The entries in the table are the effective hole masses of 8 crystals that contain zinc, computed with rev-vdW-DF2 in CP2K 2026.2. Before these calculations, the structures were relaxed with a different method, r2SCAN. No calculation enters the mean atomic mass. It follows from the formula of each crystal.

```
crystal               mean atomic mass (u)  hole mass (mₑ)
ZnSnPbSe4 (I-4)                      101.0            1.15
MgSc4ZnO8 (F-43m)                     28.4            1.07
ZnGePbSe4 (I-4)                       94.4            0.85
ZnSiPbSe4 (I-4)                       88.1            0.71
MgZnSeS (P3m1)                        50.2            0.39
Zn6Cd6TeSe2S9 (P31m)                  68.4            0.29
Zn6Cd6Te2SeS9 (P31m)                  70.4            0.26
Zn3Te2Se (P3m1)                       88.4            0.20
```

The largest effective hole mass in the table belongs to ZnSnPbSe4 (1.15 mₑ), the smallest to Zn3Te2Se (0.20 mₑ). Knowing the effective hole mass of a crystal in this table tells us little about its mean atomic mass. The 3 crystals that contain tellurium have a mean effective hole mass of 0.25 mₑ, compared with 0.83 mₑ for the rest.